# Substitution energy, maximum gap near the Fermi level and change in volume per atom of point defects in crystals that contain magnesium

For each of 8 point defects in crystals that contain magnesium, we calculated the substitution energy, maximum gap near the Fermi level and change in volume per atom with HSE06, using VASP.

| crystal | crystal structure | defect | substitution energy (eV) | max. gap near the Fermi level (eV) | change in volume (%) |
|---|---|---|---|---|---|
| MgO | rock salt | Na-doped, cell of 32 atoms | 5.8 | 6.42 | 1.70 |
| MgTe | R3m | Se-doped, cell of 42 atoms | -0.7 | 3.29 | -1.19 |
| Mg2Si2AsP3 | C2 | Sb-doped, cell of 64 atoms | 0.9 | 1.88 | 0.77 |
| Mg3BN3 | P6_3/mmc | P-doped, cell of 56 atoms | 2.4 | 1.70 | 3.63 |
| Ba2MgAs2 | Cmc2_1 | Sr-doped, cell of 30 atoms | 0.0 | 1.52 | -0.93 |
| MgHgTe2 | I-42d | As-doped, cell of 40 atoms | 1.9 | 1.51 | -1.13 |
| MgSe | wurtzite | Bi-doped, cell of 72 atoms | 4.0 | 1.37 | 0.99 |
| Mg8SiGe3 | Pm-3m | P-doped, cell of 24 atoms | -0.4 | 0.29 | -1.39 |

In this set, a higher substitution energy generally comes with a larger change in volume per atom, although the relation is not strict. The trend has exceptions. Na-doped MgO has a higher substitution energy than P-doped Mg3BN3 (5.8 eV against 2.4 eV), yet its change in volume per atom, 1.70 %, is smaller than that of P-doped Mg3BN3, 3.63 %. The largest change in volume per atom in the table, 3.63 %, is found for P-doped Mg3BN3. At the other end, P-doped Mg8SiGe3 has the smallest change in volume per atom, -1.39 %.

Each defect is neutral, and its energy is for atoms exchanged with the pure elements.